### Computed band gaps of crystals of space group Imma

Here 6 crystals of space group Imma are listed with band gaps. These values were calculated in the unnamed plane-wave code with r2SCAN. Unlike the other columns, the mean atomic mass follows directly from the formula.

```
crystal  band gap (eV)  mean atomic mass (u)
Al2NiO4            2.6                  25.2
LaTiO2N            1.3                  46.6
SiO2               6.2                  20.0
LaGaO3             4.2                  51.3
CO2                5.0                  14.7
GdCu2              0.0                  94.8
```

A higher mean atomic mass mostly goes with a smaller band gap. This is a tendency, not a strict rule. One exception is SiO2. Its mean atomic mass of 20.0 u exceeds the 14.7 u of CO2. Its band gap, 6.2 eV, is nevertheless larger than the 5.0 eV of CO2. The band gap is largest for SiO2 (6.2 eV). It is smallest for GdCu2 (0.0 eV).